The table below lists the band gap and mean nearest-neighbour distance of 11 crystals of three elements, calculated with PBEsol+D3(BJ) in VASP.

```
crystal           band gap (eV)  mean nearest-neighbour distance (Å)
Hg3Te2Se (I-4m2)           0.00                               2.7185
Ca3SeC (Pm-3m)             0.00                               2.6076
Hg5TeSe4 (I-4m2)           0.00                               2.6526
Cd4Se3S (P-43m)            0.64                               2.5503
LiBeP (P4/nmm)             1.03                               2.2917
Al2AsP (P-4m2)             1.06                               2.3797
ZnSnO3 (R3c)               1.29                               2.0005
Al3InAs4 (P-43m)           1.47                               2.4631
SnSiO4 (Cmmm)              2.20                               1.8320
NaHS (Pbcm)                3.19                               1.8210
NaHS (P2_1/m)              3.35                               1.7508
```

There is a general tendency for the band gap to be smaller when the mean nearest-neighbour distance is larger. The tendency does not hold for Al3InAs4 and LiBeP: Al3InAs4 has the larger mean nearest-neighbour distance of the two, 2.4631 Å against 2.2917 Å, but its band gap, 1.47 eV, is larger than that of LiBeP, 1.03 eV.